The density of states near the Fermi level, formation energy and mean nearest-neighbour distance of crystals of space group R3m

The following table gathers 11 crystals of space group R3m. For each of them, the density of states near the Fermi level, formation energy and mean nearest-neighbour distance were obtained by calculation with PBE+D3(BJ) in VASP.

\begin{tabular}{lrrr}
\hline
crystal & DOS within 0.2 eV of the Fermi level (states/eV per atom) & formation energy (eV/atom) & mean nearest-neighbour distance (Å) \\
\hline
In2B3PN4 & 0.20 & -0.19 & 1.767 \\
CdGeN2 & 0.12 & 0.25 & 1.933 \\
Ni2TeSe & 0.70 & -0.23 & 2.364 \\
ReMoS4 & 0.64 & -0.68 & 2.398 \\
HfWS4 & 0.17 & -1.14 & 2.475 \\
MgCuPI & 0.65 & -0.43 & 2.541 \\
Hg2PBr & 0.13 & -0.11 & 2.578 \\
ZrSeS & 0.18 & -1.34 & 2.613 \\
HgSiSb2 & 0.25 & 0.30 & 2.808 \\
Tl2GePbTe2 & 0.16 & 0.10 & 2.831 \\
LaCeTeI2 & 1.46 & -1.58 & 3.163 \\
\hline
\end{tabular}

The mean nearest-neighbour distance spans a range from 1.767 Å for In2B3PN4 up to 3.163 Å for LaCeTeI2. The formation energy and the mean nearest-neighbour distance do not appear to be related in any clear way for these crystals.